A table of ionisation energy and electron affinity for films with (001) faces

What follows is a table of 16 films with (001) faces with their ionisation energy and electron affinity, each value calculated with PW91 in SIESTA. The geometries come from an earlier relaxation with PBEsol, not from these calculations.

```
crystal         crystal structure                    film  ionisation energy (eV)  electron affinity (eV)
NaClO4(001)                  Cmcm                   7.1 Å                    7.39                     1.6
Al2Si2O7(001)                   –  9 Å, Al at the surface                    6.99                     2.1
LiAlO2(001)              P4_12_12                   9.4 Å                    6.40                     2.5
AlGaSi2O7(001)                  –  9 Å, Ga at the surface                    6.81                     2.6
HfO2(001)                  P2_1/c                   5.2 Å                    6.96                     2.7
AlInSi2O7(001)                  –  9 Å, In at the surface                    4.98                     2.8
HfSO(001)                   P2_13                   5.7 Å                    5.74                     3.1
ScN(001)                rock salt                   8.9 Å                    3.25                     3.2
K3SbS4(001)                 I-43m                  15.3 Å                    5.53                     3.3
MgGeO3(001)                  C2/c                   5.1 Å                    6.21                     3.4
YNbO4(001)                   P2/c                   7.9 Å                    7.07                     3.6
Pb2P2S7(001)                   C2                   7.3 Å                    5.78                     3.7
TiO2(001)                    C2/m                   6.3 Å                    6.75                     4.2
OsSe2(001)                   Pa-3                  11.9 Å                    4.80                     4.7
SiGeO4(001)                  P2_1                  14.1 Å                    8.00                     5.3
MnO2(001)                    Pnma                   9.3 Å                    6.41                     6.0
```

In this set of crystals, knowing the electron affinity tells you little about the ionisation energy. Averaged over the 12 crystals that contain oxygen, the ionisation energy is 6.64 eV, compared with 4.84 eV for the rest.